Table of density, mean nearest-neighbour distance and density of states near the Fermi level for crystals that contain copper

Using VASP 6.6.1, the density, mean nearest-neighbour distance and density of states near the Fermi level of the 14 crystals that contain copper collected in this table were computed with PBEsol. Mean atomic masses were obtained from the formulas and are not outputs of the calculations.

```
crystal              density (g/cm³)  mean atomic mass (u)  mean nearest-neighbour distance (Å)  DOS within 0.2 eV of the Fermi level (states/eV per atom)
CuPt (CsCl type)                16.3                 129.3                                2.577                                                      1.043
Ni2CuW (Heusler)                12.7                  91.2                                2.491                                                      0.860
Cu4AgPt (Pm)                    12.0                  92.9                                2.544                                                      0.295
HfZnCu2 (Heusler)               10.9                  92.7                                2.635                                                      0.324
CuPtO2 (Pmna)                   10.3                  72.7                                1.973                                                      0.547
CuAg5Ge2 (Pmm2)                  9.7                  93.5                                2.777                                                      0.263
InCoCu2 (P4mm)                   9.5                  75.2                                2.518                                                      0.708
TiAlCuW (F-43m)                  9.3                  80.6                                2.657                                                      0.886
Nb3Cu (Cu3Au type)               8.8                  85.6                                2.833                                                      1.220
AlNiCuMo (P4mm)                  8.1                  61.3                                2.510                                                      0.510
CoCu4Ag (R-3m)                   8.0                  70.2                                2.374                                                      0.953
LiYCu4 (F-43m)                   6.6                  58.3                                2.616                                                      0.609
Zr3Al3Cu2Pd (P-62m)              6.5                  65.3                                2.599                                                      0.506
BeCu3O4 (P3m1)                   5.6                  33.0                                1.801                                                      0.776
```

There is a general tendency for the density to be higher where the mean atomic mass is higher. Compared with Ni2CuW, CuAg5Ge2 has a higher mean atomic mass (93.5 u vs. 91.2 u) and still a lower density (9.7 g/cm³ vs. 12.7 g/cm³), contrary to the trend. Although its atoms are heavier, CuAg5Ge2 is the less dense of the two, because they take up more room, with a volume per atom of 16.086 Å³ against 11.895 Å³ for Ni2CuW. Density is the mean atomic mass divided by the volume per atom, and here the difference in volume outweighs the difference in mass.